Point defects in crystals that contain fluorine: maximum atomic spin moment and gap between filled and empty levels

Below are maximum atomic spin moment and gap between filled and empty levels of 7 point defects in crystals that contain fluorine. None of the values is measured. They were computed in SIESTA with PBE. Structure relaxation used a different method: r2SCAN.

```
crystal   crystal structure                                      defect  max. spin moment of an atom (μB)  gap between filled and empty levels (eV)
LiF               rock salt                Li vacancy, cell of 53 atoms                             0.089                                       0.0
BaSr3F8               Pm-3m            H interstitial, cell of 25 atoms                             0.840                                       3.4
LaLuF6                 P2/m                  Hf-doped, cell of 32 atoms                             0.690                                       0.2
Cs3AlF6               Fm-3m  Cs vacancy (6-fold site), cell of 39 atoms                             0.099                                       0.0
Cs2YAgF6              Fm-3m                  Cd-doped, cell of 40 atoms                             0.481                                       0.0
CaClF              P6_3/mmc                  Sc-doped, cell of 24 atoms                             0.806                                       0.4
RbNaF2                 R-3m                 F vacancy, cell of 27 atoms                             0.121                                       0.0
```

The trend is positive. A larger maximum atomic spin moment usually comes with a larger gap between filled and empty levels. The maximum atomic spin moment spans from 0.089 μB for the Li vacancy in LiF to 0.840 μB for the H interstitial in BaSr3F8.